# Crystals that contain gallium compared by band gaps

Calculations with r2SCAN+rVV10 in the unnamed plane-wave code provided the band gaps of 9 crystals that contain gallium, which are summarized in the table below. The mean atomic mass requires no calculation of the crystal. It is obtained from the formula alone.

| crystal | structure | mean atomic mass (u) | band gap (eV) |
|---|---|---|---|
| GaSe | P-6m2 | 74.3 | 1.4 |
| Ga2S3 | Imm2 | 47.1 | 2.0 |
| GaSe | R3m | 74.3 | 1.4 |
| GaN | rock salt | 41.9 | 1.2 |
| GaN | zinc blende | 41.9 | 2.2 |
| Ga2O3 | Cmcm | 37.5 | 2.4 |
| GaP | R-3m | 50.3 | 1.0 |
| Ga2O3 | C2/m | 37.5 | 3.1 |
| Ga2GeO4 | P-42m | 39.4 | 1.7 |

- The band gap and the mean atomic mass tend to move in opposite directions: a larger band gap usually comes with a lower mean atomic mass.
- Not every pair follows the rule. For GaSe (P-6m2) the band gap is 1.4 eV and for GaN (rock salt) it is 1.2 eV, yet the mean atomic mass of GaSe (P-6m2) (74.3 u) is higher than that of GaN (rock salt) (41.9 u).
- The band gap ranges from 1.0 eV for GaP to 3.1 eV for Ga2O3 (C2/m).
- Crystals that contain oxygen, of which there are 3, show a mean band gap of 2.4 eV, while the other crystals average 1.5 eV.